The table lists the ionisation energy, electron affinity and band gap of 17 single layers. All values were calculated with LDA in Quantum ESPRESSO. All structures had first been relaxed with PBE.

| crystal | ionisation energy (eV) | electron affinity (eV) | band gap (eV) |
|---|---|---|---|
| FeCl3 | 7.31 | 7.04 | 0.267 |
| Hf2Se3S | 5.91 | 5.34 | 0.567 |
| Hf3TeSe5 | 5.54 | 5.14 | 0.400 |
| ScCl3 | 8.37 | 4.60 | 3.773 |
| GaSe | 6.05 | 4.42 | 1.627 |
| WMoS4 | 6.09 | 4.38 | 1.708 |
| CdI2 | 6.61 | 4.30 | 2.302 |
| GeI2 | 6.23 | 4.23 | 2.002 |
| AlSe | 6.06 | 4.12 | 1.943 |
| WMoTe4 | 5.02 | 3.96 | 1.061 |
| GeSe | 4.87 | 3.74 | 1.130 |
| Ge2TeSe | 4.65 | 3.72 | 0.932 |
| GeTe | 4.58 | 3.68 | 0.899 |
| CdSnO2 | 4.99 | 3.59 | 1.390 |
| GeSnO2 | 5.38 | 2.84 | 2.544 |
| SnPbO2 | 4.85 | 2.48 | 2.365 |
| CaSnO2 | 4.08 | 2.21 | 1.875 |

As a tendency, the ionisation energy is higher in crystals whose electron affinity is larger. This does not hold for every pair. Hf2Se3S does not fit the pattern when set beside CdI2. Its electron affinity is larger (5.34 eV against 4.30 eV). Its ionisation energy is lower (5.91 eV against 6.61 eV). Hf3TeSe5 is another exception. Its electron affinity is larger than that of GeI2, at 5.14 eV against 4.23 eV. Yet its ionisation energy is lower, at 5.54 eV against 6.23 eV. If only the 4 crystals that contain oxygen are counted, the mean ionisation energy is 4.83 eV. The other crystals give a mean of 5.95 eV.